The table lists the band gaps of 12 crystals of space group P3m1, calculated with HSE03 in VASP 6.6.1. The geometries come from an earlier relaxation with PBE+D3(BJ). The mean atomic mass requires no calculation beyond the formula, so it is not a computed result.

```
crystal      band gap (eV)  mean atomic mass (u)
VSn4SeS9             0.000                    60
Mo2Se3S              1.005                    77
Sn4Se3S5             0.768                    73
ZrSeS                0.561                    67
ZrHf3Se5S3           0.619                    93
WMoSe2S2             0.921                    84
Ga3InTeSe3           0.811                    86
ScInGeS              0.000                    66
SiSeS                1.152                    46
WMo3Se2S6            0.811                    68
GaIn3Te2Se2          0.667                   103
WMoTeSe3             0.958                   107
```

Knowing the mean atomic mass of a crystal in this table says little about its band gap.